# Calculated mean nearest-neighbour distance and shear modulus of crystals with the Heusler structure

In the table, 6 crystals with the Heusler structure are given with their mean nearest-neighbour distance and shear modulus, which were obtained from r2SCAN calculations in VASP.

<table>
<tr><th>crystal</th><th>mean nearest-neighbour distance (Å)</th><th>shear modulus (GPa)</th></tr>
<tr><td>LaAlHg2</td><td>3.17</td><td>2.8</td></tr>
<tr><td>V2FeMo</td><td>2.56</td><td>117.8</td></tr>
<tr><td>TaFe2W</td><td>2.63</td><td>75.2</td></tr>
<tr><td>AlGaCo2</td><td>2.45</td><td>108.5</td></tr>
<tr><td>MgScAg2</td><td>2.91</td><td>31.1</td></tr>
<tr><td>LaTlHg2</td><td>3.26</td><td>11.0</td></tr>
</table>

Crystals with a larger mean nearest-neighbour distance tend to have a lower shear modulus. This does not hold for every pair. V2FeMo has a larger mean nearest-neighbour distance than AlGaCo2 (2.56 Å against 2.45 Å), but a higher shear modulus (117.8 GPa against 108.5 GPa).